We compute the band gaps of 15 crystals of space group Cc with LDA, using CP2K, and collect the results in the table below. Before computing these values, we optimize the structures with PBEsol. We obtain the mean atomic mass from the chemical formula, not from the calculations.

| crystal | mean atomic mass (u) | band gap (eV) |
|---|---|---|
| TiSiN2O | 24.0 | 2.4 |
| SiGeN2O | 28.9 | 4.0 |
| ScInO3 | 41.6 | 2.4 |
| AlGaInN3 | 42.3 | 1.4 |
| AlGa2P3 | 43.2 | 1.5 |
| Ga2S3 | 47.1 | 1.4 |
| SiGeAs2O | 53.3 | 0.7 |
| Cu2SnS3 | 57.0 | 0.0 |
| Ga3AsP2 | 57.7 | 1.1 |
| ScBiO3 | 60.4 | 2.5 |
| GaCuSeS | 61.1 | 0.3 |
| GaAlAs2 | 61.6 | 0.8 |
| In2Ag2GeS6 | 64.6 | 0.6 |
| Cu2GeSe3 | 72.8 | 0.0 |
| Si5GeSb8 | 84.8 | 0.0 |

Averaged over the 5 crystals that contain oxygen, the band gap is 2.4 eV. The other crystals give a mean of 0.7 eV. A larger band gap mostly goes with a lower mean atomic mass in this set. Compared with AlGaInN3, ScBiO3 has a larger band gap (2.5 eV against 1.4 eV), yet a higher mean atomic mass (60.4 u against 42.3 u), contrary to the trend.